### Crystals that contain mercury: band gaps

Below you'll find band gaps for 6 crystals that contain mercury. These are calculated values. I used VASP with SCAN. The structures were relaxed first, with r2SCAN+D3(BJ). These calculations used them as they were. The mean atomic mass is not a result of the runs. It comes from the formula.

```json
[
  {"crystal": "HgPbTe2", "structure": "R3m", "mean atomic mass (u)": 165.7, "band gap (eV)": 0.49},
  {"crystal": "HgBr2", "structure": "R-3m", "mean atomic mass (u)": 120.1, "band gap (eV)": 1.85},
  {"crystal": "HgPbS2", "structure": "R3m", "mean atomic mass (u)": 118.0, "band gap (eV)": 0.52},
  {"crystal": "Hg3Bi2S2Cl8", "structure": "C2/m", "mean atomic mass (u)": 91.2, "band gap (eV)": 3.25},
  {"crystal": "Hg3BiSbS2Cl8", "structure": "Cm", "mean atomic mass (u)": 85.3, "band gap (eV)": 2.98},
  {"crystal": "Hg3Sb2S2Cl8", "structure": "C2/m", "mean atomic mass (u)": 79.5, "band gap (eV)": 2.96}
]
```

HgPbTe2 has the smallest band gap here, 0.49 eV. At the other end is Hg3Bi2S2Cl8, with 3.25 eV. Crystals with a higher mean atomic mass mostly have a smaller band gap. It's a tendency, not a rule.

It doesn't hold for every pair. Hg3Bi2S2Cl8 has a mean atomic mass of 91.2 u and Hg3Sb2S2Cl8 one of 79.5 u. Still, the band gap of Hg3Bi2S2Cl8 (3.25 eV) is larger than that of Hg3Sb2S2Cl8 (2.96 eV). HgBr2 and HgPbS2 are close in mean atomic mass (120.1 u, 118.0 u) but not in band gap (1.85 eV, 0.52 eV).